# Table of change in volume per atom, distance to the site's neighbours and substitution energy for point defects in crystals that contain chlorine

This table covers 15 point defects in crystals that contain chlorine. For each of them it gives the change in volume per atom, distance to the site's neighbours and substitution energy. The values come from PET-OMat-S+D3(BJ) calculations run in UPET 0.3.1.

```
crystal      crystal structure                                                                defect  change in volume (%)  mean distance to neighbours (Å)  substitution energy (eV)
CdCl2                     R-3m                                            Mg-doped, cell of 36 atoms                 -0.93                           2.5323                      -2.3
Ag3Br2Cl                 P-3m1                                            Zn-doped, cell of 24 atoms                 -1.18                           2.6160                       0.1
Cs2AgSbCl6               Fm-3m                                            Br-doped, cell of 30 atoms                  0.86                           2.7843                       0.4
BeCl2                     Ibam                                            Br-doped, cell of 30 atoms                  1.27                           2.1834                       0.6
CuAg3Cl4                 P-43m                                            Co-doped, cell of 32 atoms                  0.29                           2.2925                       0.8
Ti2BrN2Cl                  R3m                                             S-doped, cell of 24 atoms                 -0.84                           2.6744                       1.7
Ba2Zr6BCl17               I4/m                                             S-doped, cell of 26 atoms                 -0.49                           2.4628                       1.8
Na4AgCl5                  Immm                                            Se-doped, cell of 30 atoms                  1.24                           2.8090                       2.7
Cs2YAgCl6                Fm-3m                                             S-doped, cell of 30 atoms                 -0.15                           2.5176                       2.9
HfCl4                     P2/c                                            Se-doped, cell of 30 atoms                  0.65                           2.7011                       3.0
RbK2Cl3                 I4/mmm                                             S-doped, cell of 30 atoms                  0.68                           3.1701                       3.3
KCl                  rock salt                                            Se-doped, cell of 32 atoms                  1.65                           3.1742                       3.5
CaCl2                     Pnnm                                            Te-doped, cell of 24 atoms                  2.47                           3.0405                       3.9
MgCl2                 P4_2/mnm     Te-doped, −1% biaxial strain in the (001) plane, cell of 24 atoms                  2.17                           2.7255                       3.9
Na2HCl                    R-3m  Te-doped, −0.8% biaxial strain in the (0001) plane, cell of 28 atoms                  1.77                           2.9042                       4.1
```

Te-doped Na2HCl has the highest substitution energy of the table, 4.1 eV. Mg-doped CdCl2 has the lowest, -2.3 eV. Where the substitution energy is higher, the change in volume per atom is mostly larger too.

S-doped Cs2YAgCl6 and Br-doped BeCl2 go against this tendency. S-doped Cs2YAgCl6 has the higher substitution energy, 2.9 eV against 0.6 eV. Yet its change in volume per atom is smaller, -0.15 % against 1.27 %. A further counterexample is S-doped Ba2Zr6BCl17 compared with Br-doped Cs2AgSbCl6. The substitution energy of S-doped Ba2Zr6BCl17 is 1.8 eV. The substitution energy of Br-doped Cs2AgSbCl6 is 0.4 eV. Even so, the change in volume per atom of S-doped Ba2Zr6BCl17 is smaller: -0.49 % for S-doped Ba2Zr6BCl17 against 0.86 % for Br-doped Cs2AgSbCl6.

Defect charge: neutral. Reference for exchanged atoms: the pure elements.